Results for crystals of the CdI2 type: lattice parameter c and volume per atom

The table lists lattice parameter c and volume per atom for 12 crystals of the CdI2 type, calculated with MACE-MPA-0 in MACE. Mean atomic masses come from the chemical formulas, not from the calculations.

| crystal | c (Å) | mean atomic mass (u) | volume per atom (Å³) |
|---|---|---|---|
| AgW2 | 2.670 | 158.52 | 16.49 |
| WMo2 | 2.738 | 125.25 | 15.80 |
| V2C | 4.472 | 37.96 | 10.89 |
| IrTe2 | 5.429 | 149.14 | 25.43 |
| Co2Ni | 6.115 | 58.85 | 10.94 |
| Ni2Pd | 6.253 | 74.60 | 12.63 |
| NbW2 | 6.361 | 153.53 | 17.13 |
| CoRu2 | 6.404 | 87.02 | 13.14 |
| Fe2Pt | 6.468 | 102.26 | 13.74 |
| CoIr2 | 6.472 | 147.79 | 13.56 |
| Pd2Pt | 6.889 | 135.97 | 15.49 |
| Ta2Nb | 7.740 | 151.60 | 18.83 |

The mean atomic mass and the lattice parameter c show no clear relation here. The crystals IrTe2 and Ta2Nb have nearly the same mean atomic mass, 149.14 u and 151.60 u, but clearly different lattice parameters c, 5.429 Å and 7.740 Å. Averaged over the 3 crystals that contain tungsten, the lattice parameter c is 3.923 Å. The others average 6.249 Å.